### Effective electron mass and minimum direct gap across crystals that contain antimony

We calculate the effective electron mass and minimum direct gap of 9 crystals that contain antimony with LDA (VWN), running FLEUR, and collect the results in this table. All structures use geometries that PBEsol relaxed beforehand.

| crystal | electron mass (mₑ) | minimum direct gap (eV) |
|---|---|---|
| LaNiSb (half-Heusler) | 0.523 | 0.83 |
| Na2Be2SbAs (P-6m2) | 0.448 | 0.88 |
| K2Be2SbAs (P-6m2) | 0.447 | 0.54 |
| NaCaSb (P4/nmm) | 0.440 | 1.27 |
| BaMg2Sb2 (P-3m1) | 0.316 | 1.47 |
| CaMg2Sb2 (P-3m1) | 0.293 | 1.33 |
| NaSbS2 (R-3m) | 0.230 | 1.14 |
| Al2SbAs (P-4m2) | 0.110 | 0.60 |
| Al3SbAs2 (P3m1) | 0.091 | 0.55 |

The table's largest effective electron mass belongs to LaNiSb (0.523 mₑ), its smallest to Al3SbAs2 (0.091 mₑ). The effective electron mass varies without any clear dependence on the minimum direct gap.